Computed density, formation energy, effective hole mass and mean nearest-neighbour distance for crystals of space group P1

For 9 crystals of space group P1, the density, formation energy, effective hole mass and mean nearest-neighbour distance were calculated with PBE in VASP and are given below.

\begin{tabular}{lrrrr}
\hline
crystal & density (g/cm³) & formation energy (eV/atom) & hole mass (mₑ) & mean nearest-neighbour distance (Å) \\
\hline
Sc2TaNbO8 & 6.0 & -3.075 & 2.467 & 2.0002 \\
Si3GeC2S2O2 & 2.8 & -0.668 & 2.507 & 1.8054 \\
ZrZn4SiGeSnN8 & 5.7 & -0.432 & 0.621 & 1.9098 \\
Al3In3AsP5 & 3.8 & -0.401 & 0.291 & 2.4333 \\
AlGa3In2As3P3 & 4.5 & -0.346 & 0.130 & 2.4482 \\
Al5Sb3AsP & 3.8 & -0.297 & 0.244 & 2.5076 \\
GeSnSb4S8 & 3.8 & -0.228 & 0.678 & 2.4550 \\
Te7Se2 & 5.8 & -0.005 & 0.205 & 2.7404 \\
Si10Ge5Sn & 3.5 & 0.055 & 0.144 & 2.3987 \\
\hline
\end{tabular}

Of all entries, the effective hole mass is largest for Si3GeC2S2O2, at 2.507 mₑ, and smallest for AlGa3In2As3P3, at 0.130 mₑ. Across the table, the formation energy largely falls as the effective hole mass rises. The trend does not hold for GeSnSb4S8 compared with Al3In3AsP5. With an effective hole mass of 0.678 mₑ against 0.291 mₑ, GeSnSb4S8 still has the higher formation energy, −0.228 eV/atom against −0.401 eV/atom. Averaged over the 3 crystals that contain phosphorus, the effective hole mass is 0.222 mₑ, against 1.104 mₑ for the rest. Sc2TaNbO8 and Si3GeC2S2O2 are close in effective hole mass, at 2.467 mₑ and 2.507 mₑ, yet their formation energy differs markedly, −3.075 eV/atom for Sc2TaNbO8 and −0.668 eV/atom for Si3GeC2S2O2.